For 12 sheets that contain chlorine, mean nearest-neighbour distance and ionisation energy were calculated with PBE+D3(BJ) in Quantum ESPRESSO, and the table gives the results.

```
crystal                             form  mean nearest-neighbour distance (Å)  ionisation energy (eV)
CdCl2      parallel, Cl over a deeper Cl                               2.6535                   7.987
LiClO4                      single layer                               1.5595                   7.939
ZnCd3Cl8                    single layer                               2.5757                   7.900
AlClO                           3 layers                               2.0173                   7.866
CdHgCl4                     single layer                               2.6655                   7.670
NaBiCl4                     single layer                               2.7306                   7.577
BiClO                       single layer                               2.5716                   7.448
CdBiClO2                    single layer                               2.2315                   6.901
CuCl2                       single layer                               2.2863                   6.491
AlAgCl4                         4 layers                               2.3897                   6.468
InSb2S4Cl                   single layer                               2.5662                   6.053
Zn2PCl                      single layer                               2.3359                   4.186
```

Of all entries, NaBiCl4 has the largest mean nearest-neighbour distance (2.7306 Å) and LiClO4 the smallest (1.5595 Å). Ionisation energy and mean nearest-neighbour distance show no clear relation in this table. CdCl2 and LiClO4 have nearly the same ionisation energy, 7.987 eV and 7.939 eV, but clearly different mean nearest-neighbour distances, 2.6535 Å and 1.5595 Å.